The table lists the lattice parameter a, density and minimum direct gap of 6 crystals of space group Fm-3m. All values were calculated with PBE+D4 in VASP.

| crystal | a (Å) | density (g/cm³) | minimum direct gap (eV) |
|---|---|---|---|
| Na6Te2ClO8F | 10.79 | 3.0 | 2.8 |
| Na6Se2ClO8F | 10.43 | 2.8 | 3.8 |
| Na6S2ClO8F | 10.10 | 2.5 | 4.9 |
| Li6Br3N | 8.90 | 2.8 | 2.4 |
| Cu6Br3N | 8.77 | 6.3 | 0.6 |
| Sr2AlSbO6 | 7.81 | 5.9 | 2.1 |

The lattice parameter a tends to follow the minimum direct gap. It is mostly larger where the minimum direct gap is larger. Check Na6S2ClO8F and Na6Te2ClO8F for yourself. Na6S2ClO8F has the larger minimum direct gap (4.9 eV, against 2.8 eV for Na6Te2ClO8F), yet its lattice parameter a (10.10 Å) is smaller than that of Na6Te2ClO8F (10.79 Å). The lattice parameter a is largest for Na6Te2ClO8F and smallest for Sr2AlSbO6. The values are 10.79 Å and 7.81 Å. 3 crystals in the table contain chlorine. Their mean lattice parameter a is 10.44 Å. The others average 8.49 Å. One element moves down a group in the series Na6S2ClO8F 10.10 Å, Na6Se2ClO8F 10.43 Å, Na6Te2ClO8F 10.79 Å. The lattice parameter a goes up every time.

Not every crystal here is known to be makeable. Some exist only on paper. Calculations like these cannot settle that.